Crystals of three elements: minimum optical phonon frequency, longitudinal speed of sound and Poisson's ratio

The minimum optical phonon frequency, longitudinal speed of sound and Poisson's ratio of 12 crystals of three elements are shown below. They were computed with UPET at the PET-OMat-S level.

```
crystal	min. optical phonon at Γ (cm⁻¹)	longitudinal speed of sound (km/s)	Poisson's ratio
La2CuAg (P4/mmm)	53	3.248	0.34
Ga2SiS (I-42d)	82	5.446	0.24
FeCoPd2 (Pmm2)	99	4.755	0.37
HfVO4 (Pc)	121	6.613	0.30
In2TeS (R-3m)	16	3.255	0.37
HfWSi (Ima2)	87	4.764	0.31
BeFeCo2 (P4/mmm)	152	6.310	0.26
HfTi4N5 (Immm)	130	8.000	0.26
Zr2ZnPd (P4/mmm)	80	4.357	0.39
Ru4AsP (P4mm)	104	5.812	0.34
Ru3Te5Se (Cm)	67	4.339	0.29
ZrAlC2 (R-3m)	173	7.207	0.33
```

Crystals with a higher longitudinal speed of sound mostly have a higher minimum optical phonon frequency as well. Compare Ga2SiS and FeCoPd2. The longitudinal speed of sound is 5.446 km/s for Ga2SiS and 4.755 km/s for FeCoPd2. The minimum optical phonon frequency is 82 cm⁻¹ for Ga2SiS and 99 cm⁻¹ for FeCoPd2. So Ga2SiS has the higher longitudinal speed of sound but the lower minimum optical phonon frequency. The lowest longitudinal speed of sound is found for La2CuAg, with 3.248 km/s. The highest is found for HfTi4N5, with 8.000 km/s.